Calculated ionisation energy and minimum direct gap for sheets that contain tellurium

Calculated values of ionisation energy and minimum direct gap follow for 13 sheets that contain tellurium. Method: PBE+D3(BJ). Program: GPAW 26.7.0.

```
crystal                         form  ionisation energy (eV)  minimum direct gap (eV)
BiSb3Te6                    3 layers                    4.64                    0.304
CaAsTe3                     3 layers                    5.44                    0.622
TeI                         2 layers                    5.38                    0.687
Sb2Te3       turned 180°, Te over Te                    4.72                    0.706
BiSbTe3         parallel, Te over Te                    4.88                    0.802
Re3Te2Se2Br             single layer                    5.76                    0.926
CuTeBr                      2 layers                    5.12                    1.008
MoTe4Br                 single layer                    5.12                    1.050
InTe            parallel, Te over In                    5.04                    1.098
In3TeSeS                    2 layers                    5.45                    1.114
MoTe2                   single layer                    4.84                    1.194
In2Te5                  single layer                    4.96                    1.313
Y2Te2Se                 single layer                    5.69                    1.481
```

In this table the minimum direct gap and the ionisation energy show no clear relation. The ionisation energy of Re3Te2Se2Br is the highest in the set (5.76 eV). The ionisation energy of BiSb3Te6 is the lowest (4.64 eV).